Calculated Young's modulus, bulk modulus and volume per atom for crystals that contain chlorine

Calculated values only: Young's modulus, bulk modulus and volume per atom of 11 crystals that contain chlorine, obtained with UPET at the PET-OMat-S level.

| crystal | Young's modulus (GPa) | bulk modulus (GPa) | volume per atom (Å³) |
|---|---|---|---|
| LiAgCl2 (P3m1) | 14.94 | 23.9 | 24.3 |
| Rb3BrCl2 (P-3m1) | 18.24 | 15.2 | 33.8 |
| LiCl (wurtzite) | 24.20 | 24.5 | 20.9 |
| Na5I2Cl3 (C2/m) | 26.36 | 17.9 | 27.9 |
| CdSnPbCl6 (P312) | 26.66 | 33.1 | 29.6 |
| CuCl (wurtzite) | 30.06 | 50.6 | 19.7 |
| Mg3H2Cl4 (I4/mmm) | 35.20 | 25.2 | 22.4 |
| Na3LiCl4 (Pm-3m) | 37.16 | 23.2 | 21.8 |
| Na3Li2Cl5 (C2/m) | 37.90 | 25.5 | 20.7 |
| Ni3NCl3 (Pm-3m) | 106.17 | 97.6 | 13.8 |
| Hf4Si4P2ICl (I4mm) | 164.73 | 102.4 | 18.2 |

Between LiAgCl2 (14.94 GPa) and Hf4Si4P2ICl (164.73 GPa) lies the whole spread of Young's modulus in this table. In general, the Young's modulus falls as the volume per atom rises, with a few departures. Not every pair fits. CdSnPbCl6 has 29.6 Å³ for the volume per atom and LiAgCl2 has 24.3 Å³, but the Young's modulus of CdSnPbCl6 (26.66 GPa) is higher than that of LiAgCl2 (14.94 GPa). Compare Mg3H2Cl4 with LiCl as well. The volume per atom of Mg3H2Cl4 is larger (22.4 Å³ vs 20.9 Å³), while the Young's modulus of Mg3H2Cl4 is higher (35.20 GPa vs 24.20 GPa).